9 crystals of space group P-3m1 with their minimum direct gaps, calculated with PBEsol in CP2K. Mean atomic mass follows from the formula, not from the calculations.

| crystal | mean atomic mass (u) | minimum direct gap (eV) |
|---|---|---|
| LuInCu2O4 | 60.1 | 0.794 |
| Rb4TiPtBr12 | 85.8 | 1.290 |
| ScAlN2 | 25.0 | 1.306 |
| ScGaCu2O4 | 38.2 | 1.397 |
| Sc2AlN3 | 26.5 | 1.752 |
| Rb4TiPtCl12 | 56.1 | 1.823 |
| Ce2ZrO6 | 51.9 | 1.958 |
| Rb4TiPtF12 | 45.2 | 2.755 |
| Rb4NbGaF12 | 40.7 | 3.387 |

No clear link between minimum direct gap and mean atomic mass appears here. The largest minimum direct gap belongs to Rb4NbGaF12 at 3.387 eV, the smallest minimum direct gap to LuInCu2O4 at 0.794 eV. Mean minimum direct gap: 2.314 eV for the 4 crystals that contain rubidium, 1.441 eV for the rest.